What follows is a table of 10 crystals of space group P2_1/c that contain germanium with their formation energy, lattice parameter b and lattice parameter a. None of the values is measured. All were calculated at the PBEsol level using GPAW.

```
crystal    formation energy (eV/atom)   b (Å)   a (Å)
Ti2SiGe                       −0.7543  5.0219  7.3608
HfGeO4                        −2.5625  4.6530  5.5227
TiGeO4                        −2.3877  4.5012  5.3940
Cd2SiGeO6                     −1.7001  5.1900  5.1497
Pt2SiGe                       −0.6074  6.0048  5.6792
ZnGeN2                        −0.2207  6.3823  5.4825
NiIrGe2                       −0.3730  6.0623  6.8420
TiSiGe                        −0.5857  4.8779  6.0130
Pd2SiGe                       −0.5672  6.1938  6.9004
SiGeO4                        −2.2263  4.3323  5.1335
```

The largest lattice parameter b in the table belongs to ZnGeN2, at 6.3823 Å, and the smallest to SiGeO4, at 4.3323 Å. If we compare the lattice parameter b with the formation energy, we find that the two rise together for the most part. The tendency does not always hold. For HfGeO4 the lattice parameter b is 4.6530 Å, for SiGeO4 it is 4.3323 Å. The formation energy of HfGeO4 is −2.5625 eV/atom, which is lower than the −2.2263 eV/atom of SiGeO4. Among the crystals, 4 contain oxygen. Their mean lattice parameter b is 4.6691 Å, whereas that of the others is 5.7572 Å.